For 20 crystals that contain molybdenum, the bulk modulus, Debye temperature and mean nearest-neighbour distance were calculated with PET-MAD-S 1.6 using UPET 0.3.1. The results are collected in the following table.

```
crystal    structure  bulk modulus (GPa)  elastic Debye temperature (K)  mean nearest-neighbour distance (Å)
Zr3WMo2N6       P3m1               269.4                         591.68                                 2.23
ZrMo3N4         P2/m               277.7                         675.25                                 2.19
HfNb2MoN4       Pmm2               246.3                         636.74                                 2.20
Nb2MoCN2        P3m1               271.1                         716.58                                 2.21
WMoB4          P-6m2               262.4                         700.75                                 1.94
MoGeO2          R-3m               129.1                         427.92                                 2.10
TaMo3          Fm-3m               179.4                         355.58                                 2.76
RuWMo2       Heusler               208.0                         297.59                                 2.71
HfTiMoSi6         P2               152.5                         600.40                                 2.54
Mo4Ge3Sn         R3m               126.6                         257.96                                 2.55
NbMoCN          Pmm2               266.3                         686.38                                 2.20
HfNbW2Mo2       Imm2               192.5                         313.80                                 2.79
Ti2RuMo       P4/mmm               167.2                         387.14                                 2.69
ScHfVW2Mo         Cm               161.8                         317.93                                 2.80
W3MoSi7Ge         Cm               196.3                         585.96                                 2.59
W2MoSi6         C2/m               198.3                         613.96                                 2.58
HfTiW2Mo2       Imm2               176.1                         320.91                                 2.79
MoO3          P6/mmm               163.1                         688.06                                 1.90
WMo2N3      P6_3/mmc               308.8                         599.56                                 2.17
WMoSiN          Pmm2               250.2                         478.20                                 2.27
```

- The Debye temperature ranges from 257.96 K for Mo4Ge3Sn to 716.58 K for Nb2MoCN2.
- In most cases, a crystal with a higher Debye temperature has a smaller mean nearest-neighbour distance.
- The tendency does not hold for W2MoSi6 and MoGeO2. Although the Debye temperature of W2MoSi6 is higher (613.96 K, compared with 427.92 K), its mean nearest-neighbour distance of 2.58 Å is larger than the 2.10 Å of MoGeO2.
- The mean Debye temperature is 626.34 K among the 7 crystals that contain nitrogen and 451.38 K among those that do not.